### Mean nearest-neighbour distance and effective hole mass of crystals that contain sulfur

Each row of the table is one of 13 crystals that contain sulfur, and the columns give its mean nearest-neighbour distance and effective hole mass. The numbers were calculated in GPAW 26.7.0 with PBE.

| crystal | structure | mean nearest-neighbour distance (Å) | hole mass (mₑ) |
|---|---|---|---|
| GePb3Te2SeS | Pmm2 | 2.9511 | 0.16 |
| BaNa2S2 | P-3m1 | 2.9113 | 0.96 |
| HfSeS | R3m | 2.6009 | 0.33 |
| KNa2S3 | Amm2 | 2.5663 | 1.44 |
| NaS | P-62m | 2.5273 | 1.07 |
| MgHgS2 | R3m | 2.5013 | 0.31 |
| GaCdS2Cl | P2/m | 2.5005 | 0.84 |
| Ag4SeS | Amm2 | 2.4846 | 0.39 |
| ZnCdHg2S4 | Cm | 2.4679 | 0.14 |
| SnAs2S4 | Pnma | 2.4171 | 1.80 |
| AgHgAsS3 | Cc | 2.3737 | 1.15 |
| Zn6BeCdS8 | P-42m | 2.3020 | 0.41 |
| Nb2S5 | Pbam | 2.2917 | 0.61 |

Of the crystals listed, GePb3Te2SeS has the largest mean nearest-neighbour distance (2.9511 Å) and Nb2S5 the smallest (2.2917 Å). Sorting by effective hole mass does not put the crystals in any recognisable order of mean nearest-neighbour distance.

Keep in mind that these calculations say nothing about whether each crystal can be made. Some have never been made and exist only on paper.